**Table of band gap, formation energy, mean nearest-neighbour distance and density of states near the Fermi level for crystals that contain oxygen**

Band gap, formation energy, mean nearest-neighbour distance and density of states near the Fermi level of 8 crystals that contain oxygen, from r2SCAN calculations in the unnamed plane-wave code.

| crystal | structure | band gap (eV) | formation energy (eV/atom) | mean nearest-neighbour distance (Å) | DOS within 0.2 eV of the Fermi level (states/eV per atom) |
|---|---|---|---|---|---|
| Y2TaP3O | Immm | 0.0 | -1.5738 | 2.405 | 0.1 |
| Sr2CuO3 | Immm | 0.0 | -2.3095 | 2.133 | 0.1 |
| HgSiSnO | R3m | 0.0 | -0.1630 | 2.224 | 0.1 |
| SrCaTa2O6 | P4/mmm | 0.0 | -3.0631 | 2.166 | 0.2 |
| BaLaNi2O6 | P4/mmm | 0.0 | -2.1043 | 2.074 | 0.3 |
| NiAuO2 | R-3m | 0.0 | -0.7799 | 1.984 | 0.5 |
| Ti6NO2 | P-31m | 0.0 | -1.7987 | 2.071 | 0.6 |
| NiCuO2 | I4_122 | 0.0 | -0.8833 | 1.885 | 0.6 |

Mostly, a crystal with a higher density of states near the Fermi level has a smaller mean nearest-neighbour distance. An exception is SrCaTa2O6: its density of states near the Fermi level is higher than that of Sr2CuO3 (0.2 states/eV per atom against 0.1 states/eV per atom), yet its mean nearest-neighbour distance is larger (2.166 Å against 2.133 Å). The largest mean nearest-neighbour distance belongs to Y2TaP3O at 2.405 Å, the smallest mean nearest-neighbour distance to NiCuO2 at 1.885 Å.